### Crystals with the cubic Laves structure: lattice parameter a, density of states near the Fermi level, minimum optical phonon frequency and shear modulus

Below you find the lattice parameter a, density of states near the Fermi level, minimum optical phonon frequency and shear modulus of 10 crystals with the cubic Laves structure. None of these values were measured. They were calculated with r2SCAN in VASP.

```
crystal   a (Å)  DOS within 0.2 eV of the Fermi level (states/eV per atom)  min. optical phonon at Γ (cm⁻¹)  shear modulus (GPa)
CaPd2    7.6801                                                      0.495                             67.4                 40.0
CaPt2    7.6598                                                      0.652                             71.3                 63.4
SrPd2    7.8683                                                      0.373                             80.9                 35.1
BaAl2    8.4986                                                      0.517                             98.9                 32.9
ZrCo2    6.8390                                                      1.211                            114.2                 92.3
LuAl2    7.7060                                                      0.561                            126.8                 72.1
YNi2     7.1254                                                      0.489                            128.8                 49.3
SrAl2    8.2558                                                      0.472                            134.1                 41.1
ZrMo2    7.5999                                                      0.518                            171.5                 60.0
ZrCr2    7.0927                                                      0.615                            186.4                 51.3
```

There is a tendency in the table. Crystals with a higher density of states near the Fermi level generally show a higher shear modulus. It holds for most crystals, but not necessarily for all. Here is one exception. The density of states near the Fermi level of BaAl2 is 0.517 states/eV per atom, and that of SrAl2 is 0.472 states/eV per atom. So BaAl2 has the higher density of states near the Fermi level. But the shear modulus of BaAl2 is lower: 32.9 GPa, compared with 41.1 GPa for SrAl2. Take the 3 crystals that contain zirconium. Their shear modulus averages 67.9 GPa. The other crystals average 47.7 GPa. Which crystal has the highest shear modulus? The answer is ZrCo2, with 92.3 GPa. The lowest shear modulus is found for BaAl2, with 32.9 GPa. The density of states near the Fermi level hardly differs between BaAl2 (0.517 states/eV per atom) and ZrMo2 (0.518 states/eV per atom). The shear modulus differs clearly: 32.9 GPa for BaAl2, 60.0 GPa for ZrMo2.